Computed Young's modulus, Debye temperature and effective electron mass for crystals that contain hydrogen

Below are 11 crystals that contain hydrogen with their Young's modulus, Debye temperature and effective electron mass, calculated with PBE using Quantum ESPRESSO.

```
crystal   structure  Young's modulus (GPa)  elastic Debye temperature (K)  electron mass (mₑ)
NaLi3H4        Pmmm                  70.41                         844.51               0.378
ScH2F        P4/mmm                  69.43                         519.30               1.037
Li4H3Cl       Pm-3m                  66.27                         708.02               0.539
Li4HCl3       Pm-3m                  53.56                         461.28               0.538
Na3LiH4       Pm-3m                  50.84                         575.17               0.638
NaH       rock salt                  45.53                         502.55               0.475
Na4H3Cl       Pm-3m                  39.78                         414.38               0.490
Na4HCl3       Pm-3m                  35.89                         326.49               0.629
Na4H3I        Pm-3m                  28.75                         280.41               0.511
NaLiPtH4      I-4m2                  27.92                         221.02               0.549
CsRbH2       P4/mmm                  17.99                         166.34               0.497
```

The effective electron mass is largest for ScH2F (1.037 mₑ) and smallest for NaLi3H4 (0.378 mₑ). The Young's modulus and the effective electron mass show no clear relation in this table. The Young's modulus of NaLi3H4 (70.41 GPa) is close to that of ScH2F (69.43 GPa). Their effective electron mass, however, differs clearly, at 0.378 mₑ against 1.037 mₑ.